For 17 films with (110) faces, the maximum atomic spin moment and density of states near the Fermi level given below were calculated at the LDA level using VASP. The geometries were not optimised in these runs but taken from relaxations performed with PBEsol.

```
crystal        crystal structure                     film  max. spin moment of an atom (μB)  DOS within 0.2 eV of the Fermi level (states/eV per atom)
TiTa2(110)                     –  14 Å, Ti at the surface                              0.00                                                        1.8
Nb2CoRh(110)                   –   8 Å, Co at the surface                              0.00                                                        1.6
CoNi(110)                 P4/mmm                    3.4 Å                              1.78                                                        1.5
CrCo2Si(110)             Heusler                    3.9 Å                              2.07                                                        1.4
CoWSi(110)                     –    8 Å, W at the surface                              0.00                                                        1.2
Fe3Si(110)                 Fm-3m                    3.9 Å                              2.52                                                        1.2
FeRh(110)              CsCl type                    8.4 Å                              3.09                                                        1.1
AlFe(110)              CsCl type                   10.3 Å                              1.65                                                        1.1
TiFe2Sn(110)             Heusler                    8.4 Å                              0.97                                                        1.0
MnAlCo2(110)             Heusler                    9.9 Å                              2.82                                                        1.0
FeNi(110)                 P4/mmm                   10.5 Å                              2.82                                                        1.0
LiTiFePt(110)              F-43m                    8.3 Å                              2.34                                                        1.0
Fe2PdPt(110)                Pmmm                    6.5 Å                              2.90                                                        0.9
Fe2CoNi(110)              P4/mmm                    4.1 Å                              2.81                                                        0.9
TaMn2Al(110)             Heusler                    4.2 Å                              1.66                                                        0.9
CoSi(110)              CsCl type                    9.7 Å                              0.35                                                        0.8
Al2CoCu(110)              P4/mmm                    8.1 Å                              0.00                                                        0.6
```

For the 8 crystals that contain iron, the maximum atomic spin moment averages 2.39 μB. The remaining crystals average 0.96 μB. The maximum atomic spin moment and the density of states near the Fermi level of these crystals do not appear to be related in any systematic way.